# Calculated substitution energy, change in volume per atom and distance to the site's neighbours for lead-doped crystals that contain oxygen

The table below lists substitution energy, change in volume per atom and distance to the site's neighbours for 9 lead-doped crystals that contain oxygen, all calculated with PBE in VASP 6.6.1.

| crystal | crystal structure | defect | substitution energy (eV) | change in volume (%) | mean distance to neighbours (Å) |
|---|---|---|---|---|---|
| InCu3O2 | R-3m | Pb-doped, cell of 24 atoms | 0.448 | −0.085 | 2.530 |
| CuBiTeO | P4/nmm | Pb-doped, cell of 32 atoms | 0.697 | 7.752 | 3.222 |
| AlBi3O6 | R3 | Pb-doped, cell of 30 atoms | 0.736 | 0.242 | 2.658 |
| In2Ge2O7 | C2/m | Pb-doped, cell of 33 atoms | 1.816 | 1.663 | 2.404 |
| GaInCu2O4 | P-3m1 | Pb-doped, cell of 32 atoms | 2.394 | 5.649 | 2.341 |
| VInB2O6 | R-3 | Pb-doped, cell of 40 atoms | 3.402 | 5.977 | 2.442 |
| KSrVO4 | Pnma | Pb-doped, cell of 28 atoms | 4.221 | 0.691 | 2.665 |
| Al3GaO6 | R-3 | Pb-doped, cell of 40 atoms | 4.908 | 4.379 | 2.266 |
| Al2O3 | R-3c | Pb-doped, cell of 40 atoms | 8.447 | 4.778 | 2.262 |

Knowing the change in volume per atom of a crystal here tells you little about its substitution energy. Of all the crystals listed, Pb-doped CuBiTeO has the largest change in volume per atom (7.752 %) and Pb-doped InCu3O2 the smallest (−0.085 %). The defects are neutral, and their energies are for atoms exchanged with the pure elements.